# Overview of change in volume per atom and substitution energy in bismuth-doped crystals

Below are the change in volume per atom and substitution energy of 12 bismuth-doped crystals. All values were calculated with rev-vdW-DF2 using VASP.

```
crystal      crystal structure                                                                 defect  change in volume (%)  substitution energy (eV)
Ga2TeSe                    R3m   Bi-doped, −1.2% biaxial strain in the (0001) plane, cell of 28 atoms                 −0.70                      1.60
GaIn3Te2Se2               P3m1                                             Bi-doped, cell of 32 atoms                 −0.35                      1.21
MoTeSe                  P6_3mc                                             Bi-doped, cell of 24 atoms                 −0.30                      1.32
WMo3Te4Se4                P3m1                                             Bi-doped, cell of 48 atoms                 −0.18                      1.29
GeSb2Te3S                  R3m                                             Bi-doped, cell of 28 atoms                  0.55                     −0.18
SnS2                 CdI2 type                                             Bi-doped, cell of 27 atoms                  1.20                      1.26
WMoTe2Se2                 P3m1  Bi-doped, +2.25% biaxial strain in the (0001) plane, cell of 24 atoms                  1.40                      3.53
Sb2S3                     Pnma                                             Bi-doped, cell of 40 atoms                  1.87                      1.97
Hf2Se3S                   P3m1                                             Bi-doped, cell of 24 atoms                  2.34                      4.19
WMoTe2S2                  P3m1                                             Bi-doped, cell of 24 atoms                  4.18                      3.79
Mo2Te2SeS                 P3m1                                             Bi-doped, cell of 24 atoms                  4.94                      3.65
MnH2O2                    C2/m                                             Bi-doped, cell of 30 atoms                  7.67                      2.07
```

Change in volume per atom ranges from −0.70 % for Bi-doped Ga2TeSe to 7.67 % for Bi-doped MnH2O2. Where the change in volume per atom is larger, the substitution energy tends to be higher too.

Not every pair follows this. For Bi-doped GeSb2Te3S, the change in volume per atom is larger than for Bi-doped Ga2TeSe (0.55 % against −0.70 %), but the substitution energy is lower (−0.18 eV against 1.60 eV). The comparison of Bi-doped MnH2O2 with Bi-doped Hf2Se3S gives one more exception. Here Bi-doped MnH2O2 shows the larger change in volume per atom, 7.67 % against 2.34 %, whereas its substitution energy of 2.07 eV is lower than the value of 4.19 eV for Bi-doped Hf2Se3S.